# Maximum zone-centre phonon frequency without LO shift, density and minimum optical phonon frequency of crystals that contain hafnium from calculation

Calculations with SevenNet-0 in SevenNet supply the maximum zone-centre phonon frequency without LO shift, density and minimum optical phonon frequency of 11 crystals that contain hafnium, and the table collects the results.

| crystal | structure | max. phonon at Γ, no LO shift (cm⁻¹) | density (g/cm³) | min. optical phonon at Γ (cm⁻¹) |
|---|---|---|---|---|
| Zr2Hf3N5 | C2/m | 410.02 | 10.960 | 92.8 |
| HfSnPb2O6 | R3m | 750.70 | 9.319 | -88.6 |
| HfGeSn2O8 | Cm | 764.55 | 6.365 | 65.8 |
| HfSi2SnO8 | P3 | 1126.75 | 3.281 | -35.1 |
| HfPb4O6 | R-3c | 569.39 | 9.956 | -92.5 |
| HfCd2SiN4 | Pc | 802.19 | 7.188 | 77.5 |
| ZrHf3N4 | P-6m2 | 629.80 | 11.967 | 78.3 |
| HfSi2GeO8 | Cm | 935.28 | 5.519 | -45.3 |
| ZrHfAl4C5 | R3m | 780.62 | 5.484 | 89.3 |
| SrSc2HfO6 | R32 | 714.32 | 5.805 | -216.4 |
| Ba2HfTaO6 | Fm-3m | 631.51 | 8.355 | 94.4 |

The two ends of the table in density are ZrHf3N4, with 11.967 g/cm³, and HfSi2SnO8, with 3.281 g/cm³, the former having the highest density and the latter the lowest density. If we order the crystals by density, we see that those with a higher density mostly have a lower maximum zone-centre phonon frequency without LO shift, though not in every case. A counterexample is provided by HfCd2SiN4, whose density of 7.188 g/cm³ is higher than the 5.805 g/cm³ of SrSc2HfO6, while its maximum zone-centre phonon frequency without LO shift (802.19 cm⁻¹) is nevertheless higher than the 714.32 cm⁻¹ of SrSc2HfO6. Any mode listed here with a negative frequency is in fact imaginary, and so the structure, in the form tabulated, is not a stable one. Calculations of this kind do not show whether all of these crystals can actually be made, and some of them exist only on paper.